## Table of elastic constant C33 and elastic constant C11 for crystals that contain sulfur

We calculated the elastic constant C33 and elastic constant C11 of 12 crystals that contain sulfur with PBEsol. The calculations were run in the unnamed code, and the results are collected in the table below.

```
crystal    structure  C33 (GPa)  C11 (GPa)
AlAuS2      P6_3/mmc      352.0        113
HfSF2         P4/mmm      340.8        249
GaInS3           R32      131.0        138
BaCu2S2       I4/mmm      126.2        148
CdSn4S5           I4      119.5        119
Ge2SeS          R-3m      113.0        133
Al2CuAgS4        I-4      107.2        106
Zn5CdTe5S       P3m1      101.2         78
Mg3Sn2S2        R-3m      100.6         49
Ce2ZrS6        P-3m1       93.6        136
CuAg2PS4         I-4       85.4         98
Cd3HgTe3S        R3m       63.6         69
```

The elastic constant C33 and the elastic constant C11 tend to go together here. Where the elastic constant C33 is higher, the elastic constant C11 is mostly higher as well. Compare AlAuS2 with BaCu2S2: the elastic constant C33 of AlAuS2 is higher (352.0 GPa against 126.2 GPa), while its elastic constant C11 is lower (113 GPa against 148 GPa). This runs against the tendency. The elastic constant C11 ranges from 49 GPa for Mg3Sn2S2 to 249 GPa for HfSF2.